We ran PBE calculations in VASP 6.6.1 on 12 crystals of space group R3m that contain tin, and the table shows the resulting density of states near the Fermi level, density and mean nearest-neighbour distance.

\begin{tabular}{lrrr}
\hline
crystal & DOS within 0.2 eV of the Fermi level (states/eV per atom) & density (g/cm³) & mean nearest-neighbour distance (Å) \\
\hline
CdSnP2 & 0.142 & 4.6 & 2.53 \\
CdSnN2 & 0.172 & 6.6 & 2.11 \\
GeSn2C2 & 0.256 & 6.3 & 2.10 \\
In3Pd3Sn2 & 0.393 & 8.2 & 2.82 \\
Ge3Sn3C2 & 0.211 & 6.0 & 2.28 \\
Si2Ge7Sn & 0.051 & 4.7 & 2.48 \\
Si5Ge3Sn2 & 0.060 & 4.1 & 2.45 \\
Mo4Ge3Sn & 0.719 & 8.3 & 2.56 \\
Si3Sn2C3 & 0.216 & 4.7 & 2.02 \\
Si5Ge4Sn & 0.083 & 4.0 & 2.43 \\
Fe3SiSn & 0.672 & 7.3 & 2.48 \\
NiSnAs2 & 0.629 & 5.8 & 2.41 \\
\hline
\end{tabular}

Sorting the table by density of states near the Fermi level shows the density mostly rising with it, so crystals with a higher density of states near the Fermi level usually have a higher density. One exception to this is NiSnAs2, which has a higher density of states near the Fermi level than CdSnN2 (0.629 states/eV per atom against 0.172 states/eV per atom), yet its density of 5.8 g/cm³ is lower than the 6.6 g/cm³ of CdSnN2. Of all the crystals in the table, Mo4Ge3Sn has the highest density of states near the Fermi level at 0.719 states/eV per atom, while Si2Ge7Sn has the lowest at 0.051 states/eV per atom.